Band gaps for a set of crystals that contain indium

Calculations with r2SCAN in VASP provide the band gaps of the 10 crystals that contain indium shown in the table below. The crystal structures had been relaxed beforehand with PBEsol. The column of mean atomic mass is obtained from the formula of each crystal rather than from the calculations.

\begin{tabular}{lrr}
\hline
crystal & band gap (eV) & mean atomic mass (u) \\
\hline
Mn4AlInB4 (Cmmm) & 0.0 & 40.48 \\
Li2InNi (F-43m) & 0.0 & 46.85 \\
ScInN2 (P4/mmm) & 1.1 & 46.95 \\
YInN2 (Cmmm) & 1.3 & 57.94 \\
AlIn3P4 (P3m1) & 1.6 & 61.92 \\
Zn2GaInNi4 (Pmmm) & 0.0 & 68.76 \\
AlInAs2 (R3m) & 1.0 & 72.91 \\
In4S (P-42\_1c) & 0.0 & 98.27 \\
Ga2In6Te6SeS (P1) & 0.0 & 106.56 \\
InAu7O4 (C2/m) & 0.5 & 129.80 \\
\hline
\end{tabular}

With a mean atomic mass of 46.85 u, Li2InNi closely matches ScInN2 (46.95 u), but the band gap of Li2InNi, 0.0 eV, is clearly distinct from the 1.1 eV of ScInN2. Within this set of crystals, the band gap does not appear to depend on the mean atomic mass in any systematic way.